## Calculated band gap and mean nearest-neighbour distance for crystals with the cubic perovskite structure that contain oxygen

This table covers 15 crystals with the cubic perovskite structure that contain oxygen. It shows band gap and mean nearest-neighbour distance. These were computed with HSE06, using the unnamed plane-wave code. Unlike the other columns, the mean atomic mass is not computed. The formula gives it.

```json
[
  {"crystal": "CaSiO3", "band gap (eV)": 5.9, "mean nearest-neighbour distance (Å)": 1.9314, "mean atomic mass (u)": 23.23},
  {"crystal": "SrTiO3", "band gap (eV)": 3.4, "mean nearest-neighbour distance (Å)": 2.1087, "mean atomic mass (u)": 36.70},
  {"crystal": "SrVO3", "band gap (eV)": 0.0, "mean nearest-neighbour distance (Å)": 2.0621, "mean atomic mass (u)": 37.31},
  {"crystal": "SrFeO3", "band gap (eV)": 0.0, "mean nearest-neighbour distance (Å)": 2.0764, "mean atomic mass (u)": 38.29},
  {"crystal": "SrGeO3", "band gap (eV)": 2.1, "mean nearest-neighbour distance (Å)": 2.0556, "mean atomic mass (u)": 41.65},
  {"crystal": "LaAlO3", "band gap (eV)": 4.9, "mean nearest-neighbour distance (Å)": 2.0445, "mean atomic mass (u)": 42.78},
  {"crystal": "BaScO3", "band gap (eV)": 0.0, "mean nearest-neighbour distance (Å)": 2.2597, "mean atomic mass (u)": 46.06},
  {"crystal": "BaFeO3", "band gap (eV)": 0.0, "mean nearest-neighbour distance (Å)": 2.1334, "mean atomic mass (u)": 48.23},
  {"crystal": "LuAlO3", "band gap (eV)": 4.7, "mean nearest-neighbour distance (Å)": 1.9789, "mean atomic mass (u)": 49.99},
  {"crystal": "BaZrO3", "band gap (eV)": 4.7, "mean nearest-neighbour distance (Å)": 2.2697, "mean atomic mass (u)": 55.31},
  {"crystal": "BaNbO3", "band gap (eV)": 0.0, "mean nearest-neighbour distance (Å)": 2.2086, "mean atomic mass (u)": 55.65},
  {"crystal": "BaSnO3", "band gap (eV)": 2.6, "mean nearest-neighbour distance (Å)": 2.2315, "mean atomic mass (u)": 60.81},
  {"crystal": "SrTaO3", "band gap (eV)": 0.0, "mean nearest-neighbour distance (Å)": 2.1787, "mean atomic mass (u)": 63.31},
  {"crystal": "SrPbO3", "band gap (eV)": 0.0, "mean nearest-neighbour distance (Å)": 2.2812, "mean atomic mass (u)": 68.56},
  {"crystal": "BaTaO3", "band gap (eV)": 0.0, "mean nearest-neighbour distance (Å)": 2.2091, "mean atomic mass (u)": 73.26}
]
```

Sort the crystals by mean atomic mass. The mean nearest-neighbour distance then mostly rises along the list. So a higher mean atomic mass tends to go with a larger mean nearest-neighbour distance. Compare LuAlO3 with SrTiO3. LuAlO3 has the higher mean atomic mass: 49.99 u against 36.70 u. Its mean nearest-neighbour distance is smaller, though: 1.9789 Å against 2.1087 Å. The largest mean nearest-neighbour distance in the table belongs to SrPbO3. The smallest belongs to CaSiO3.